Crystals that contain yttrium compared by Poisson's ratio and transverse speed of sound

None of the values below were measured. The Poisson's ratio and transverse speed of sound of these 15 crystals that contain yttrium were calculated with SevenNet-l3i5 in SevenNet 0.13.0. No calculation was needed for the mean atomic mass, which the formula determines.

```
crystal            Poisson's ratio  transverse speed of sound (km/s)  mean atomic mass (u)
YScAl2O6 (R3)                0.298                               4.4                 28.38
YAlSi2O7 (C2)                0.303                               4.3                 25.82
LaYScAlO6 (R3)               0.284                               3.8                 39.57
Y3TaO7 (Cmmm)                0.274                               3.7                 50.88
YScIn2N4 (P-1)               0.279                               3.6                 52.44
Y6GaInN8 (C2/m)              0.300                               3.6                 51.88
LuYSi2O7 (C2)                0.312                               3.5                 39.28
Ba2YNbO6 (P4/mmm)            0.265                               3.5                 55.25
La2YAlO6 (R-3)               0.336                               2.9                 48.97
YGa3Cu4O8 (C2/m)             0.352                               2.8                 42.52
YGaIn2N4 (I-4)               0.354                               2.7                 55.54
YCu2SiGe (I4mm)              0.308                               2.7                 63.34
YTiTa2O8 (C2)                0.326                               2.5                 52.22
GdY5 (Amm2)                  0.342                               1.7                100.30
La2YAu3O6 (C2/m)             0.409                               1.6                 87.80
```

Looking at Poisson's ratio alone, La2YAu3O6 leads with 0.409, and Ba2YNbO6 trails with 0.265. By and large, the higher the Poisson's ratio, the lower the transverse speed of sound.

Not every pair fits. With a Poisson's ratio of 0.303, YAlSi2O7 is ahead of Ba2YNbO6 at 0.265, but its transverse speed of sound of 4.3 km/s is higher than the 3.5 km/s of Ba2YNbO6. YAlSi2O7 and YCu2SiGe have nearly the same Poisson's ratio, 0.303 and 0.308, but clearly different transverse speeds of sound: 4.3 km/s and 2.7 km/s. Split the table in two. The 3 crystals that contain scandium average 0.287 in Poisson's ratio, the remainder 0.323.